Results on ionisation energy, minimum direct gap and electron affinity for films that contain tellurium

The table below lists the ionisation energy, minimum direct gap and electron affinity of 20 films that contain tellurium, as calculated with PBEsol in GPAW 26.7.0. Structural relaxation had been carried out in advance with r2SCAN, and the resulting geometries were used as given.

```
crystal	crystal structure	film	ionisation energy (eV)	minimum direct gap (eV)	electron affinity (eV)
TiRuTe(110)	half-Heusler	8.6 Å	4.13	0.3	3.834
MgPb2Te2Se(110)	I4mm	9.4 Å	4.61	1.0	3.911
Pb2TeS(11-20)	R-3m	8.9 Å	4.70	1.2	3.589
GeSnTeSe(11-20)	R3m	8.4 Å	4.72	1.0	3.921
MgTe(110)	rock salt	12.5 Å	4.87	0.6	4.364
Pb4TeSe2S(001)	C2/m	21.3 Å	4.91	0.7	4.280
Zn2BeTeS2(010)	Imm2	5.9 Å	4.94	1.7	3.835
ZnHg2Te3(010)	Imm2	13.8 Å	4.99	0.6	4.381
GaInTeS2(010)	Imm2	15.0 Å	5.13	1.8	3.340
HgCdTe2(11-20)	R3m	9.4 Å	5.15	1.0	4.184
Mg5Te3Se2(100)	C2/m	18.3 Å	5.22	1.1	4.094
Hg3TeS2(11-20)	P3m1	4.4 Å	5.32	1.4	3.921
ZnTe(110)	zinc blende	4.4 Å	5.38	2.5	2.909
Cd3TeSeS(100)	Imm2	6.5 Å	5.40	1.3	4.135
Cd3TeSe2(10-10)	P6_3mc	7.6 Å	5.42	1.1	4.291
ZnHgTeSe(11-20)	P3m1	6.5 Å	5.52	1.4	4.136
Cd2TeSe(11-20)	P3m1	8.9 Å	5.62	1.5	4.085
BeCd4Te3Se2(010)	Cm	4.3 Å	5.64	2.3	3.300
MgCd2Te2Se(010)	Cm	4.5 Å	5.76	2.4	3.313
Mg2TeSe(11-20)	–	8 Å, Te at the surface	6.07	2.7	3.413
```

The table shows a tendency for minimum direct gap and ionisation energy to increase together, though not without exceptions. The comparison of Zn2BeTeS2(010) with Cd3TeSe2(10-10) runs against this tendency. Although the minimum direct gap of Zn2BeTeS2(010) is larger, at 1.7 eV compared with 1.1 eV, its ionisation energy of 4.94 eV is lower than the 5.42 eV of Cd3TeSe2(10-10). Another exception concerns Pb2TeS(11-20) and ZnHg2Te3(010). With a minimum direct gap of 1.2 eV, Pb2TeS(11-20) exceeds ZnHg2Te3(010) (0.6 eV) in this respect, but its ionisation energy (4.70 eV) is lower than that of ZnHg2Te3(010) (4.99 eV). Of the crystals in the table, Mg2TeSe(11-20) has the largest minimum direct gap, at 2.7 eV, and TiRuTe(110) the smallest, at 0.3 eV.